For 15 crystals that contain silicon, we calculated the densities of states near the Fermi level using revPBE as implemented in GPAW 26.7.0, and the results are collected here. All structures had been relaxed with PBEsol before these calculations. Mean atomic masses are taken from the chemical formulas rather than from the calculations.

```
crystal             mean atomic mass (u)  DOS within 0.2 eV of the Fermi level (states/eV per atom)
TaWSi4 (Cmmm)                      79.52                                                       0.23
TiWSi2Ge2 (C2)                     72.19                                                       0.40
TiVSi4 (Amm2)                      35.19                                                       0.50
CrMoSi2 (P2_1)                     51.03                                                       0.82
Ir2SiGe (Pmn2_1)                  121.29                                                       0.47
NiSi2 (CdI2 type)                  38.29                                                       0.29
Co3NiSi4 (R3)                      43.48                                                       0.39
Zr2TiTaSi4 (Pm)                    65.45                                                       0.43
Si3Sn (P3m1)                       50.74                                                       0.08
TiNbSi2Ge2 (C2)                    57.03                                                       0.28
ZrSiO (P4/nmm)                     45.10                                                       0.20
Co2NiMo2Si4 (P3m1)                 53.42                                                       0.50
TiPdSi2 (Pmc2_1)                   52.61                                                       0.42
TiNbSi4 (Amm2)                     42.19                                                       0.41
Ni2Si (P6_3/mmc)                   48.49                                                       0.55
```

CrMoSi2 shows the highest density of states near the Fermi level in the table, at 0.82 states/eV per atom, while Si3Sn shows the lowest, at 0.08 states/eV per atom. The density of states near the Fermi level does not follow the mean atomic mass in any obvious way here. A similar mean atomic mass does not mean a similar density of states near the Fermi level: CrMoSi2 and Si3Sn have 51.03 u and 50.74 u, but 0.82 states/eV per atom and 0.08 states/eV per atom.